I calculated the band gaps of 7 crystals of four elements with RPBE in Elk, and the results are in the table below. I should mention that the geometries were relaxed with PBE before these calculations were done. The mean atomic mass is given by the formula alone, so it is not a calculated result.

```
crystal    structure  band gap (eV)  mean atomic mass (u)
ZnHg2Te2S       P3m1            0.0                   126
GaAgTeSe      P4/mmm            0.0                    96
CdHg2Te2S       P3m1            0.0                   133
Y2ScAlN4        R-3m            0.4                    38
Li2NbBiO6        R-3            1.3                    41
CsKSnCl6       F-43m            2.7                    56
Li2TaNbO6        R-3            2.8                    38
```

Taking the 3 crystals that contain tellurium on their own, their band gap averages 0.0 eV, against 1.8 eV for the rest. As a rule, a larger band gap goes with a lower mean atomic mass in this table, with some exceptions. Compare CsKSnCl6 and Y2ScAlN4: the band gap is larger for CsKSnCl6 (2.7 eV, against 0.4 eV), but the mean atomic mass is higher (56 u, against 38 u).

Band gaps calculated with RPBE are usually smaller than measured ones.